For 13 films with (100) faces, ionisation energy, mean nearest-neighbour distance, band gap and surface energy were calculated with r2SCAN using the unnamed code. The results are given below.

| crystal | crystal structure | film | ionisation energy (eV) | mean nearest-neighbour distance (Å) | band gap (eV) | surface energy (J/m²) |
|---|---|---|---|---|---|---|
| Al2GaInN4(100) | I-4 | 9.0 Å | 5.042 | 1.87 | 0.7 | 2.852 |
| Ba2Sr2P2O(100) | I4/mmm | 4.8 Å | 2.294 | 2.78 | 0.9 | 0.603 |
| Ba2CdAs2(100) | Cmc2_1 | 4.6 Å | 2.564 | 2.83 | 1.3 | 0.588 |
| MgZn2Hg2Te5(100) | I-4m2 | 4.5 Å | 5.286 | 2.65 | 1.8 | 0.204 |
| ZnGeO3(100) | Pnma | 5.1 Å | 6.605 | 1.85 | 2.0 | 1.115 |
| Ba2Cu2O3(100) | C2/m | 19.4 Å | 3.469 | 1.98 | 2.1 | 0.553 |
| Zn5TeSe2S2(100) | Imm2 | 4.0 Å | 5.387 | 2.33 | 2.3 | 0.336 |
| ThSeO(100) | P4/nmm | 6.0 Å | 4.918 | 2.52 | 2.4 | 1.190 |
| LiInO2(100) | I4_1/amd | 10.8 Å | 5.626 | 2.14 | 2.4 | 0.897 |
| Mg2SnO4(100) | Pbam | 5.2 Å | 6.875 | 1.95 | 2.6 | 1.702 |
| NbAlO4(100) | P2_1 | 14.6 Å | 7.809 | 1.87 | 3.0 | 1.300 |
| SrTiO3(100) | I4/mcm | 5.6 Å | 5.669 | 1.96 | 3.5 | 1.067 |
| SnSiO4(100) | I-4 | 7.9 Å | 8.764 | 1.67 | 3.8 | 0.450 |

- The band gap ranges from 0.7 eV for Al2GaInN4(100) to 3.8 eV for SnSiO4(100).
- Where the ionisation energy is higher, the band gap is usually larger too.
- Compared with ThSeO(100), ZnGeO3(100) has a higher ionisation energy (6.605 eV against 4.918 eV) but a smaller band gap (2.0 eV against 2.4 eV), contrary to the tendency.
- Separating the 3 crystals that contain barium from the others gives mean band gaps of 1.4 eV and 2.5 eV, respectively.